A table of density and minimum direct gap for crystals of two elements

Below you will find 12 crystals of two elements. Their density and minimum direct gap were calculated with optB88-vdW, and CP2K was the program used. Only the mean atomic mass is not calculated here. It is simply derived from the formula of each crystal.

```
crystal    structure  density (g/cm³)  mean atomic mass (u)  minimum direct gap (eV)
KBr        rock salt              2.8                 59.50                     4.34
CrO3            Ama2              2.9                 25.00                     1.98
CO2             C2/c              3.1                 14.67                     6.84
MgO2            Pa-3              3.2                 18.77                     3.87
Al2O3            R3m              3.7                 20.39                     4.27
CsI3            Pnma              4.4                128.40                     1.63
CsI        CsCl type              4.5                129.91                     3.84
ZrO2        I4_1/amd              4.7                 41.07                     4.13
BaSe2         I4/mmm              4.9                 98.42                     1.00
GaTe             R3m              5.1                 98.66                     0.19
CdTe     zinc blende              5.4                120.00                     0.47
Hf3N4          Fd-3m             10.7                 84.50                     1.24
```

Among these crystals, CO2 has the largest minimum direct gap (6.84 eV). The smallest value, 0.19 eV, is found for GaTe. As a general pattern, the density tends to be lower where the minimum direct gap is larger. Some crystals may not follow it.

Not every pair follows it. Compare Al2O3 and CrO3: the minimum direct gap of Al2O3 is 4.27 eV, that of CrO3 is 1.98 eV, but for the density we find 3.7 g/cm³ for Al2O3 and 2.9 g/cm³ for CrO3, so the density of Al2O3 is higher. A second exception appears when we compare ZrO2 with CsI3. Of the two, ZrO2 has the larger minimum direct gap (4.13 eV against 1.63 eV), yet its density is higher than that of CsI3 (4.7 g/cm³ against 4.4 g/cm³).